Here you find 13 films with (001) faces, each with its density of states near the Fermi level and work function. These numbers come from LDA calculations run in SIESTA 5.4.2. The crystal structures had been relaxed with PBEsol before these calculations.

| crystal | crystal structure | film | DOS within 0.2 eV of the Fermi level (states/eV per atom) | work function (eV) |
|---|---|---|---|---|
| CuAu2(001) | C2/c | 11.4 Å | 0.30 | 5.51 |
| Ir(001) | fcc | 5.8 Å | 1.15 | 5.48 |
| NiB(001) | Cmcm | 5.9 Å | 0.32 | 5.29 |
| CoNi2Si6(001) | Immm | 11.3 Å | 0.22 | 4.97 |
| Ru(001) | fcc | 9.4 Å | 1.47 | 4.95 |
| NiSi(001) | P2_13 | 8.9 Å | 0.32 | 4.85 |
| Co2NiPt(001) | – | 9 Å, Ni at the surface | 1.41 | 4.79 |
| NiCu(001) | C2/m | 7.7 Å | 1.26 | 4.60 |
| WMo2(001) | Cmcm | 11.1 Å | 0.75 | 4.50 |
| MnSi(001) | P2_13 | 9.0 Å | 0.65 | 4.37 |
| MgPb(001) | Pmma | 21.4 Å | 0.41 | 3.79 |
| ZrVP(001) | Pnma | 11.7 Å | 0.75 | 3.60 |
| ZrN(001) | rock salt | 9.1 Å | 0.42 | 2.27 |

The work function does not follow the density of states near the Fermi level in any clear way in this set. Of all crystals here, ZrN(001) comes out with the smallest work function, 2.27 eV. At the other end is CuAu2(001), with 5.51 eV.